Computed data for crystals of two elements: Young's modulus and bulk modulus

We calculated the Young's modulus and bulk modulus of 18 crystals of two elements with PET-MAD-S 1.6+D3(BJ) in UPET. The table collects the results. The column of mean atomic mass comes from the formula, not from the calculations.

| crystal | structure | Young's modulus (GPa) | bulk modulus (GPa) | mean atomic mass (u) |
|---|---|---|---|---|
| Zr3N4 | Fd-3m | 253.74 | 221 | 47.1 |
| GeC | zinc blende | 358.74 | 184 | 42.3 |
| OsP2 | Pnnm | 398.56 | 179 | 84.1 |
| FeP2 | Pnnm | 333.41 | 175 | 39.3 |
| ScN | P6_3/mmc | 176.87 | 160 | 29.5 |
| RuAs2 | Pnnm | 279.95 | 147 | 83.6 |
| MgF2 | fluorite | 114.64 | 124 | 20.8 |
| HfSe2 | Pa-3 | 109.47 | 101 | 112.1 |
| ZnS | P6_222 | 112.20 | 91 | 48.7 |
| MgS | rock salt | 142.49 | 85 | 28.2 |
| GaP | zinc blende | 125.27 | 81 | 50.3 |
| HgSe | zinc blende | 32.41 | 48 | 139.8 |
| ZrS3 | P2_1/m | 63.45 | 38 | 46.9 |
| As2Te3 | R-3m | 51.45 | 36 | 106.5 |
| TiSe5 | Cmcm | 35.38 | 28 | 73.8 |
| MgCl2 | R-3m | 35.79 | 23 | 31.7 |
| MgI2 | R-3m | 28.23 | 18 | 92.7 |
| CaCl2 | CdI2 type | 25.20 | 18 | 37.0 |

- Among these crystals, OsP2 has the highest Young's modulus, at 398.56 GPa, and CaCl2 the lowest Young's modulus, at 25.20 GPa.
- Where the bulk modulus is higher, the Young's modulus is mostly higher as well.
- One exception is HfSe2, whose bulk modulus (101 GPa) is higher than that of GaP (81 GPa) while its Young's modulus (109.47 GPa) is lower than that of GaP (125.27 GPa).
- For the 3 crystals that contain phosphorus, the mean Young's modulus is 285.75 GPa, compared with 121.33 GPa for the rest.